### Results of a calculation of density of states near the Fermi level and net spin moment per atom for crystals of the Cu3Au type

For this numerical experiment the density of states near the Fermi level and net spin moment per atom of 9 crystals of the Cu3Au type were calculated with LDA, using GPAW, and the results are collected in the following table. All calculations start from crystal structures that had been relaxed beforehand with PBE.

| crystal | DOS within 0.2 eV of the Fermi level (states/eV per atom) | net moment per atom (μB) |
|---|---|---|
| NbNi3 | 1.781 | 0.000 |
| Ni3Pt | 1.746 | 0.582 |
| FePt3 | 1.254 | 1.054 |
| MnPt3 | 0.893 | 1.034 |
| MnPd3 | 1.067 | 1.114 |
| FeCo3 | 1.228 | 1.798 |
| FeNi3 | 0.803 | 1.168 |
| MnNi3 | 1.274 | 1.097 |
| Fe3Ge | 0.866 | 1.559 |

The net spin moment per atom and the density of states near the Fermi level broadly move in opposite directions, so that crystals whose net spin moment per atom is larger usually have a lower density of states near the Fermi level. One pair that departs from this trend is FeCo3 and MnPt3. Although the net spin moment per atom of FeCo3 is larger (1.798 μB compared with 1.034 μB), its density of states near the Fermi level of 1.228 states/eV per atom is higher than the 0.893 states/eV per atom found for MnPt3.